### Gallium vacancies in crystals that contain antimony: maximum shift of a host atom, outward shift of the neighbours and defect formation energy

We calculated the maximum shift of a host atom, outward shift of the neighbours and defect formation energy of 8 gallium vacancies in crystals that contain antimony. The method was PET-OMat-S. The program was UPET. The results are collected in the table below.

| crystal | crystal structure | defect | max. shift of a host atom (Å) | mean outward shift of neighbours (Å) | defect formation energy (eV) |
|---|---|---|---|---|---|
| Ga6SbAs2P3 | P3m1 | Ga vacancy (next to 4 P), cell of 35 atoms | 0.22 | -0.056 | 3.6 |
| Ga3In3SbAs5 | P3m1 | Ga vacancy (site 1 of 3), cell of 35 atoms | 0.37 | -0.108 | 2.8 |
| AlGaSbAs | P3m1 | Ga vacancy, cell of 35 atoms | 0.39 | -0.195 | 2.7 |
| GaIn2Sb3 | Imm2 | Ga vacancy, cell of 29 atoms | 0.42 | -0.342 | 1.9 |
| Ga2InSb3 | Imm2 | Ga vacancy, cell of 29 atoms | 0.39 | -0.336 | 1.9 |
| GaIn3Sb4 | I-42m | Ga vacancy, cell of 39 atoms | 0.40 | -0.398 | 1.9 |
| Ga3Sb2P | P3m1 | Ga vacancy (next to 4 Sb), cell of 23 atoms | 0.34 | -0.295 | 1.7 |
| Ga6Sb2As3P | P3m1 | Ga vacancy (site 2 of 6), cell of 35 atoms | 0.44 | -0.379 | 1.4 |

Which crystal has the largest maximum shift of a host atom? The answer is the Ga vacancy in Ga6Sb2As3P, with 0.44 Å. The smallest maximum shift of a host atom is found for the Ga vacancy in Ga6SbAs2P3, with 0.22 Å. Now compare the maximum shift of a host atom with the outward shift of the neighbours. Crystals with a larger maximum shift of a host atom mostly have a smaller outward shift of the neighbours. This is a tendency, not a strict rule. Be careful with this trend. For the Ga vacancy in Ga3In3SbAs5, the maximum shift of a host atom is 0.37 Å and the outward shift of the neighbours is -0.108 Å. For the Ga vacancy in Ga3Sb2P, the maximum shift of a host atom is 0.34 Å and the outward shift of the neighbours is -0.295 Å. Here the larger maximum shift of a host atom comes with an outward shift of the neighbours that is larger. Take the 3 crystals that contain phosphorus. Their maximum shift of a host atom averages 0.33 Å. The other crystals average 0.39 Å. The defects are neutral. Their energies refer to exchanging atoms with the pure elements.